# Computed ionisation energy, energy above the bulk and minimum direct gap for single layers

The table lists the ionisation energy, energy above the bulk and minimum direct gap of 9 single layers. All values were calculated with r2SCAN+rVV10 in the unnamed code.

| crystal | ionisation energy (eV) | energy above the bulk (J/m²) | minimum direct gap (eV) |
|---|---|---|---|
| ZnWO4 | 7.9 | 0.43 | 4.2 |
| PbBr2 | 7.3 | 0.17 | 3.6 |
| LiBiBr2Cl2 | 6.9 | 0.23 | 3.7 |
| Pt2Sn3S10 | 6.7 | 0.27 | 2.0 |
| In2SeS | 6.4 | 0.24 | 2.3 |
| PbSeO3 | 6.2 | 0.72 | 4.5 |
| InTe | 5.7 | 0.23 | 2.1 |
| WMoSe4 | 5.5 | 0.36 | 1.6 |
| SnTe | 4.2 | 0.46 | 1.0 |

Crystals with a larger minimum direct gap mostly have a higher ionisation energy as well. Not every pair follows the trend. For PbSeO3, the minimum direct gap is 4.5 eV and the ionisation energy is 6.2 eV. For PbBr2, they are 3.6 eV and 7.3 eV. So PbSeO3 has the larger minimum direct gap but the lower ionisation energy. PbSeO3 has the largest minimum direct gap, with 4.5 eV. SnTe has the smallest, with 1.0 eV.